**Results for crystals that contain antimony: band gap and effective hole mass**

This table gives calculated values of the band gap and effective hole mass for 9 crystals that contain antimony. All values come from GLLB-SC calculations run in GPAW 26.7.0. The structures used here come from an earlier relaxation with PBEsol, not with the method of the present calculations.

| crystal | structure | band gap (eV) | hole mass (mₑ) |
|---|---|---|---|
| AlSb | wurtzite | 1.913 | 0.3 |
| TaNbSb2O10 | Pm | 3.395 | 2.7 |
| InAlSb2 | I-42d | 1.299 | 0.1 |
| Al6SbAs2P3 | C2 | 1.833 | 0.3 |
| Ga5SbAs4 | Imm2 | 0.350 | 0.1 |
| Ca4SbAsSe | P3m1 | 2.450 | 3.4 |
| Al3GaSb4 | P-43m | 0.892 | 0.2 |
| Al2SbAs | Pmn2_1 | 1.558 | 0.4 |
| Al3GaSb4 | P-4m2 | 1.475 | 0.2 |

If you compare the effective hole mass and the band gap column, you will see that a larger effective hole mass mostly goes with a larger band gap. Not every pair fits. Take Al2SbAs (effective hole mass 0.4 mₑ, band gap 1.558 eV) and AlSb (effective hole mass 0.3 mₑ, band gap 1.913 eV): Al2SbAs has the larger effective hole mass, yet its band gap is smaller.